Data brief: minimum direct gaps of crystals that contain aluminium

The minimum direct gaps of 7 crystals that contain aluminium were computed at the WC+SOC level with GPAW. The table below gives the results. The calculations used structures relaxed beforehand with r2SCAN. The mean atomic masses were derived from the formulas alone.

| crystal | structure | mean atomic mass (u) | minimum direct gap (eV) |
|---|---|---|---|
| AlAgTe2 | P-4m2 | 98 | 0.30 |
| AlB2SbP2 | P3m1 | 39 | 0.47 |
| AlAgSe2 | P-4m2 | 73 | 0.59 |
| AlGa2As2P | Imm2 | 58 | 1.02 |
| Al2GaInN4 | P3m1 | 37 | 1.10 |
| AlAgS2 | P-4m2 | 50 | 1.40 |
| SrTiAl2O6 | R32 | 29 | 1.91 |

Across the table, the minimum direct gap ranged from 0.30 eV for AlAgTe2 to 1.91 eV for SrTiAl2O6. The mean atomic mass mostly fell as the minimum direct gap rose across the table.

Against this, AlGa2As2P had a larger minimum direct gap than AlB2SbP2 (1.02 eV and 0.47 eV), while its mean atomic mass was higher (58 u and 39 u). The series AlAgS2 1.40 eV, AlAgSe2 0.59 eV, AlAgTe2 0.30 eV differed in one element only, taken down a group, and the minimum direct gap dropped at each step.